Crystals of space group P6/mmm that contain rhodium compared by density, formation energy and lattice parameter a

Here we look at 7 crystals of space group P6/mmm that contain rhodium. For each one, the density, formation energy and lattice parameter a were computed with PBE, using VASP 6.6.1, and the results are collected in the table.

| crystal | density (g/cm³) | formation energy (eV/atom) | a (Å) |
|---|---|---|---|
| PrRh3C2 | 10.064 | −0.07 | 5.3782 |
| ScRh5 | 9.431 | −0.17 | 5.1231 |
| LaYRh6Sn4 | 9.075 | −0.62 | 5.8241 |
| ZrRh3B2 | 9.152 | −0.63 | 5.3712 |
| LaYGa4Rh6 | 8.842 | −0.78 | 5.6479 |
| CaZrRh6Si4 | 7.505 | −0.85 | 5.4734 |
| LaYAl4Rh6 | 7.580 | −0.89 | 5.6666 |

As a rough rule, crystals with a higher density also tend to have a higher formation energy. ZrRh3B2 and LaYRh6Sn4 run against this tendency. ZrRh3B2 has the higher density of the two (9.152 g/cm³ and 9.075 g/cm³), while its formation energy is lower (−0.63 eV/atom and −0.62 eV/atom). Scanning the density column, you will find the largest value for PrRh3C2, at 10.064 g/cm³, and the smallest for CaZrRh6Si4, at 7.505 g/cm³.

Calculations like these do not tell us whether all of these crystals can actually be made. Some of them exist only on paper.